Change in volume per atom, maximum atomic spin moment and gap between filled and empty levels for a set of point defects in crystals that contain calcium

This entry collects calculated values of the change in volume per atom, maximum atomic spin moment and gap between filled and empty levels for 9 point defects in crystals that contain calcium. All calculations were carried out in the unnamed code at the HSE06 level.

| crystal | crystal structure | defect | change in volume (%) | max. spin moment of an atom (μB) | gap between filled and empty levels (eV) |
|---|---|---|---|---|---|
| SrCaSb | I4/mmm | Si-doped, cell of 30 atoms | −1.4 | 0.031 | 0.0 |
| CaGe2O5 | Pbam | B-doped, cell of 32 atoms | 1.1 | 0.462 | 2.0 |
| CaTa4O11 | P6_322 | Hf-doped, cell of 32 atoms | 2.1 | 0.441 | 1.9 |
| CaF2 | fluorite | Te-doped, cell of 24 atoms | 5.0 | 0.642 | 2.6 |
| Ca2NiN2 | I4/mmm | As-doped, cell of 30 atoms | 5.6 | 1.338 | 1.7 |
| CaAl2O4 | P2_1/m | Ag-doped, cell of 28 atoms | 0.5 | 0.491 | 2.1 |
| CaMoO4 | I4_1/a | P-doped, cell of 24 atoms | 7.9 | 0.399 | 1.6 |
| CaWO4 | I4_1/a | 12.5% Bi | 0.4 | 0.180 | 0.0 |
| Ca2SnO4 | Pbam | Cd-doped, cell of 28 atoms | 1.1 | 0.316 | 0.6 |

Of all entries, the maximum atomic spin moment is largest for As-doped Ca2NiN2 and smallest for Si-doped SrCaSb, the values being 1.338 μB and 0.031 μB respectively. In general, a larger gap between filled and empty levels goes together with a larger maximum atomic spin moment in this set, although the relation is not strict. B-doped CaGe2O5 and As-doped Ca2NiN2 illustrate that the relation is not strict: B-doped CaGe2O5 has the larger gap between filled and empty levels of the two (2.0 eV against 1.7 eV), yet the smaller maximum atomic spin moment (0.462 μB against 1.338 μB).